The density of states at the Fermi level and lattice parameter c given here for 7 crystals of space group P-62m were calculated, with PBEsol as the method and VASP as the code. The column with the mean atomic mass needs no calculation, since the formula fixes it.

| crystal | DOS at the Fermi level (states/eV per atom) | mean atomic mass (u) | c (Å) |
|---|---|---|---|
| Ti3Co3SiGe2 | 0.92 | 55 | 3.658 |
| Nb3Co3SiGe2 | 0.71 | 70 | 3.667 |
| ZrMoP | 0.44 | 73 | 3.419 |
| HfMoP | 0.40 | 102 | 3.378 |
| GaHg2 | 0.37 | 157 | 3.294 |
| Li2Ga | 0.28 | 28 | 2.618 |
| TaN | 0.09 | 97 | 2.898 |

Ti3Co3SiGe2 has the highest density of states at the Fermi level in the table, 0.92 states/eV per atom, and TaN the lowest, 0.09 states/eV per atom. As a rule, the density of states at the Fermi level tends to be higher where the lattice parameter c is larger. Against the tendency, the density of states at the Fermi level of Nb3Co3SiGe2 is lower than that of Ti3Co3SiGe2 (0.71 states/eV per atom against 0.92 states/eV per atom), even though Nb3Co3SiGe2 has the larger lattice parameter c (3.667 Å against 3.658 Å).